The table lists the mean nearest-neighbour distance and density of 15 crystals that contain arsenic, calculated with PET-OMAD-S in UPET. The column of mean atomic mass comes from the chemical formula alone.

<table>
<tr><th>crystal</th><th>mean nearest-neighbour distance (Å)</th><th>mean atomic mass (u)</th><th>density (g/cm³)</th></tr>
<tr><td>Al6AsP2N3 (P31m)</td><td>2.035</td><td>28</td><td>3.084</td></tr>
<tr><td>Mg3As2 (C2/m)</td><td>2.662</td><td>45</td><td>3.526</td></tr>
<tr><td>Al5GaAs6 (P3m1)</td><td>2.457</td><td>55</td><td>3.957</td></tr>
<tr><td>AlSbAsP (P3m1)</td><td>2.488</td><td>64</td><td>3.973</td></tr>
<tr><td>AlAs (Pa-3)</td><td>2.423</td><td>51</td><td>4.032</td></tr>
<tr><td>Ga3As2P (Imm2)</td><td>2.387</td><td>65</td><td>4.954</td></tr>
<tr><td>GeSn2As4 (P2_1/m)</td><td>2.544</td><td>87</td><td>4.977</td></tr>
<tr><td>In2BAsP2 (Imm2)</td><td>2.188</td><td>63</td><td>5.032</td></tr>
<tr><td>Ga2InAs2P (P3m1)</td><td>2.440</td><td>73</td><td>5.101</td></tr>
<tr><td>In4SbAsP2 (Pm)</td><td>2.593</td><td>90</td><td>5.271</td></tr>
<tr><td>Ga3InAs4 (P3m1)</td><td>2.477</td><td>78</td><td>5.373</td></tr>
<tr><td>AlIn5Sb4As2 (Cm)</td><td>2.661</td><td>103</td><td>5.465</td></tr>
<tr><td>Cu3AsSe4 (P-43m)</td><td>2.374</td><td>73</td><td>5.756</td></tr>
<tr><td>GaIn2AsP2 (P4mm)</td><td>2.554</td><td>73</td><td>5.843</td></tr>
<tr><td>BaPd2AsP (Cmm2)</td><td>2.641</td><td>91</td><td>7.360</td></tr>
</table>

BaPd2AsP has the highest density in the table (7.360 g/cm³), and Al6AsP2N3 has the lowest density (3.084 g/cm³). Where the mean atomic mass is higher, the density is usually higher too. One case against the trend: for In4SbAsP2 the mean atomic mass is 90 u and the density is 5.271 g/cm³, for GaIn2AsP2 the mean atomic mass is 73 u and the density is 5.843 g/cm³. The higher mean atomic mass here comes with the lower density. Volume per atom 28.27 Å³ for In4SbAsP2, 20.66 Å³ for GaIn2AsP2. This difference accounts for the lower density of In4SbAsP2, whose atoms are heavier. The mean atomic mass of In4SbAsP2 and of BaPd2AsP is almost equal, 90 u against 91 u. The density is not: 5.271 g/cm³ against 7.360 g/cm³.